Calculated density, volume per atom and formation energy for crystals of space group C2/m

Calculated density, volume per atom and formation energy for 14 crystals of space group C2/m are tabulated here. Method: PET-OMat-S, program: UPET 0.3.1. Unlike the other columns, the mean atomic mass needs no calculation: the formula fixes it.

```
crystal	density (g/cm³)	mean atomic mass (u)	volume per atom (Å³)	formation energy (eV/atom)
Ni5Pd	9.514	66.6	11.63	0.04
HfTi	9.402	113.2	19.99	0.04
Fe5Co2	8.226	56.7	11.45	-0.01
Ni7Pt	10.963	75.7	11.47	-0.03
Ga2Ru3Sb2	8.505	98.0	19.14	-0.08
LiN3	1.828	12.2	11.12	-0.23
Ta2NbAl9	6.029	58.1	16.01	-0.35
NbReSi4	7.788	65.2	13.91	-0.43
Pb3TeSe2	7.897	151.2	31.79	-0.51
Sr2LaTaAs4	6.175	99.3	26.72	-0.97
Y2InN3	6.518	55.8	14.21	-1.11
Ti2CN	5.107	30.4	9.90	-1.37
Y6ScAlN8	5.483	44.8	13.58	-1.63
Hf6CN5	13.500	96.1	11.82	-1.70
```

Pb3TeSe2 has the largest volume per atom (31.79 Å³), Ti2CN the smallest (9.90 Å³). In most cases a higher mean atomic mass comes with a larger volume per atom. Ni7Pt and Y2InN3 run against this: Ni7Pt has the higher mean atomic mass (75.7 u against 55.8 u), yet its volume per atom is smaller, 11.47 Å³ against 14.21 Å³. Ta2NbAl9 and Hf6CN5 give one more exception. Although the mean atomic mass of Hf6CN5 is higher (96.1 u compared with 58.1 u), the volume per atom of Hf6CN5 is smaller: 11.82 Å³ compared with 16.01 Å³ for Ta2NbAl9. The mean volume per atom is 12.13 Å³ among the 5 crystals that contain nitrogen and 18.01 Å³ among the rest.